Calculations with vdW-DF-cx, carried out in SIESTA, provide the formation energy, effective electron mass and minimum direct gap of the 16 crystals of three elements listed below.

```
crystal           formation energy (eV/atom)  electron mass (mₑ)  minimum direct gap (eV)
K3LaCl6 (Fm-3m)                      -2.2947               0.504                      4.6
K3NbO8 (I-42m)                       -1.6697               2.326                      2.9
ZnAl2S4 (spinel)                     -1.3108               0.396                      2.5
MgZn3S4 (P3m1)                       -0.9994               0.178                      2.3
MgGeO2 (Cmc2_1)                      -1.9585               0.418                      2.3
ZnCdP4 (F222)                        -0.0922               0.291                      1.6
MgGeP2 (Pna2_1)                      -0.2748               0.428                      1.6
ZnSn3O4 (P4mm)                       -1.4013               0.431                      1.5
Zn6Se5S (P3m1)                       -0.6315               0.110                      1.4
ScInN2 (R3m)                         -1.0636               0.199                      1.4
Mg5Zn2S7 (Immm)                      -1.3714               0.450                      1.4
Hf3Se2S4 (P3m1)                      -1.6820               0.524                      1.3
MgZn3Te4 (P3m1)                      -0.4064               0.097                      1.3
GaInS2 (P-6m2)                       -0.7363               0.151                      1.0
LiAlSe2 (R3m)                        -0.9939               0.177                      0.8
ZnSnO3 (Amm2)                        -1.4038               0.236                      0.5
```

The largest effective electron mass in the table belongs to K3NbO8 (2.326 mₑ). The smallest belongs to MgZn3Te4 (0.097 mₑ). A tendency is apparent: where the effective electron mass is larger, the formation energy is usually lower. The tendency is not followed by MgGeP2 and MgZn3S4. Here MgGeP2 has the larger effective electron mass, 0.428 mₑ compared with 0.178 mₑ, while its formation energy of -0.2748 eV/atom is higher than the value of -0.9994 eV/atom for MgZn3S4.